The following table holds results for 14 films that contain oxygen, namely their density of states near the Fermi level and work function. These were computed with PBE in CP2K. Before these calculations, the structures had been relaxed with a different method, LDA.

```
crystal          crystal structure                     film  DOS within 0.2 eV of the Fermi level (states/eV per atom)  work function (eV)
Mo2P2O(0001)                  R-3m                    6.2 Å                                                       0.92                 4.8
Ti2O3(0001)                   R-3c                   11.5 Å                                                       0.86                 3.0
CoNi2O3(001)                  Immm                    4.5 Å                                                       0.82                 4.7
VRuO4(010)                  P2_1/c                    4.7 Å                                                       0.69                 5.4
TaRuO4(100)                   Cmmm                   12.8 Å                                                       0.66                 4.7
VO2(100)                         –   11 Å, O at the surface                                                       0.64                 5.6
V2CO(11-20)                   R-3m                    8.7 Å                                                       0.63                 3.9
CoHgPd2O4(100)                C2/m                   17.7 Å                                                       0.63                 3.8
CuO(101)                  P4_2/mmc                   10.0 Å                                                       0.56                 5.4
VWO4(010)                     Cmmm                   10.1 Å                                                       0.56                 5.3
CoPdO2(11-20)                 R-3m                    7.0 Å                                                       0.49                 4.4
TiWO4(100)                   I-4m2                    5.8 Å                                                       0.34                 4.2
Cd3CuO4(110)                     –  14 Å, Cu at the surface                                                       0.30                 5.5
Li3AlMo2O6(100)               C2/m                   13.5 Å                                                       0.24                 4.0
```

The values in the table do not show any clear tendency linking the density of states near the Fermi level with the work function. The two ends of the density of states near the Fermi level column are Mo2P2O(0001), whose value of 0.92 states/eV per atom is the highest, and Li3AlMo2O6(100), whose value of 0.24 states/eV per atom is the lowest. A similar density of states near the Fermi level does not mean a similar work function here. The density of states near the Fermi level is 0.64 states/eV per atom for VO2(100) and 0.63 states/eV per atom for CoHgPd2O4(100), while the work function is 5.6 eV and 3.8 eV.